The densities shown for the following 8 crystals of space group P4/mmm were obtained by calculation, with PBEsol as the method and the unnamed code as the code. The mean atomic mass comes from the formula of each crystal rather than from the calculations.

| crystal | density (g/cm³) | mean atomic mass (u) |
|---|---|---|
| CdPd | 11.03 | 109.4 |
| Zr3Cd2 | 5.36 | 99.7 |
| NbRh | 10.63 | 97.9 |
| Ga2Cu | 7.47 | 67.7 |
| Zn3Cu | 8.26 | 64.9 |
| AlTlF4 | 6.06 | 51.2 |
| KCrF3 | 3.35 | 29.6 |
| SrMg3O4 | 3.96 | 28.1 |

As a rule, the mean atomic mass is higher where the density is higher, though the trend is not strict. One exception is Zn3Cu. Its density of 8.26 g/cm³ is higher than the 5.36 g/cm³ of Zr3Cd2, but its mean atomic mass, 64.9 u, is lower than that of Zr3Cd2, 99.7 u. Zr3Cd2 is the less dense of the two even though its atoms are heavier. The reason is that they take up more room, 30.9 Å³ per atom against 13.1 Å³ for Zn3Cu, and density is mean atomic mass over volume per atom. Among these crystals, CdPd has the highest density (11.03 g/cm³) and KCrF3 the lowest (3.35 g/cm³).